The table below lists the outward shift of the neighbours, maximum gap near the Fermi level and defect formation energy of 6 point defects in crystals that contain antimony, all calculated with r2SCAN+D4 in the unnamed plane-wave code.

```
crystal       crystal structure                                                     defect  mean outward shift of neighbours (Å)  max. gap near the Fermi level (eV)  defect formation energy (eV)
Ba2LaSbO6                   R-3                        Sb-on-La antisite, cell of 40 atoms                                 −0.08                                 2.9                           6.7
CdSbS2Br                   C2/m                               Sb vacancy, cell of 29 atoms                                  0.09                                 1.5                           3.7
Ba2BiSbCl2O4               Amm2                                O vacancy, cell of 29 atoms                                 −0.13                                 2.0                           4.1
Al2SbP                      R3m  P-on-Al antisite (next to 3 P and 1 Sb), cell of 28 atoms                                  0.07                                 0.7                           2.8
Ga4SbAsP2                   I-4                        Ga-on-As antisite, cell of 40 atoms                                 −0.01                                 0.9                           2.2
BiSb3Te4S2                  R3m          Bi-on-Te antisite (site 3 of 4), cell of 30 atoms                                 −0.04                                 0.9                           1.1
```

On the whole, defect formation energy and maximum gap near the Fermi level rise together here: a higher defect formation energy usually comes with a larger maximum gap near the Fermi level. One exception is the P-on-Al antisite in Al2SbP. Its defect formation energy is higher than that of the Bi-on-Te antisite in BiSb3Te4S2 (2.8 eV against 1.1 eV), yet its maximum gap near the Fermi level is smaller (0.7 eV against 0.9 eV). If you sort by maximum gap near the Fermi level, the Sb-on-La antisite in Ba2LaSbO6 comes out on top with 2.9 eV, while the P-on-Al antisite in Al2SbP sits at the bottom with 0.7 eV.

For the defect energies, the defects are neutral and atoms are taken from or returned to the pure elements.